### Maximum zone-centre phonon frequency without LO shift, lattice parameter a, Debye temperature and Poisson's ratio of crystals of space group I4mm that contain nitrogen from calculation

Calculations with PET-OMat-S in UPET supplied the maximum zone-centre phonon frequency without LO shift, lattice parameter a, Debye temperature and Poisson's ratio shown here for 17 crystals of space group I4mm that contain nitrogen.

| crystal | max. phonon at Γ, no LO shift (cm⁻¹) | a (Å) | elastic Debye temperature (K) | Poisson's ratio |
|---|---|---|---|---|
| WMoN2 | 552.22 | 2.871 | 466.77 | 0.290 |
| ZrHf2CN2 | 568.12 | 3.246 | 535.30 | 0.236 |
| HfTiNbN3 | 629.08 | 3.127 | 540.57 | 0.301 |
| Hf2Ti2NbN5 | 616.05 | 3.121 | 549.87 | 0.291 |
| Zr3Hf2CN4 | 563.35 | 3.249 | 558.46 | 0.246 |
| ZrHfTiN3 | 596.91 | 3.165 | 583.80 | 0.266 |
| HfTiCrN3 | 630.60 | 3.072 | 587.99 | 0.273 |
| ZrTiNbN3 | 611.29 | 3.144 | 602.76 | 0.303 |
| HfTiVN3 | 628.40 | 3.066 | 605.13 | 0.269 |
| HfTi3NbN5 | 601.77 | 3.084 | 644.87 | 0.280 |
| HfTi3CrN5 | 585.33 | 3.051 | 665.13 | 0.268 |
| HfTi2C2N | 673.91 | 3.148 | 697.02 | 0.210 |
| ZrTi3NbN5 | 592.34 | 3.104 | 705.45 | 0.282 |
| Ti2NbC2N | 642.84 | 3.098 | 795.27 | 0.242 |
| ScAlGaN3 | 697.91 | 3.082 | 809.83 | 0.223 |
| Ti2VCN2 | 644.37 | 2.998 | 879.27 | 0.236 |
| Ti2VC2N | 656.39 | 3.003 | 895.14 | 0.227 |

ScAlGaN3 has the highest maximum zone-centre phonon frequency without LO shift in the table, at 697.91 cm⁻¹, and WMoN2 the lowest, at 552.22 cm⁻¹. Sorting by Debye temperature shows a tendency: the higher the Debye temperature, the higher the maximum zone-centre phonon frequency without LO shift, with some departures. For HfTi3CrN5 (Debye temperature 665.13 K, maximum zone-centre phonon frequency without LO shift 585.33 cm⁻¹) and HfTiNbN3 (Debye temperature 540.57 K, maximum zone-centre phonon frequency without LO shift 629.08 cm⁻¹), the tendency fails: the higher Debye temperature belongs to HfTi3CrN5, yet its maximum zone-centre phonon frequency without LO shift is lower. The comparison of ZrTi3NbN5 with HfTiCrN3 runs against the tendency too: Debye temperature is 705.45 K for ZrTi3NbN5 and 587.99 K for HfTiCrN3, so ZrTi3NbN5 has the higher Debye temperature, but maximum zone-centre phonon frequency without LO shift is 592.34 cm⁻¹ for ZrTi3NbN5 and 630.60 cm⁻¹ for HfTiCrN3, which makes it lower for ZrTi3NbN5. The 5 crystals that contain zirconium have a mean maximum zone-centre phonon frequency without LO shift of 586.40 cm⁻¹, the others one of 629.91 cm⁻¹.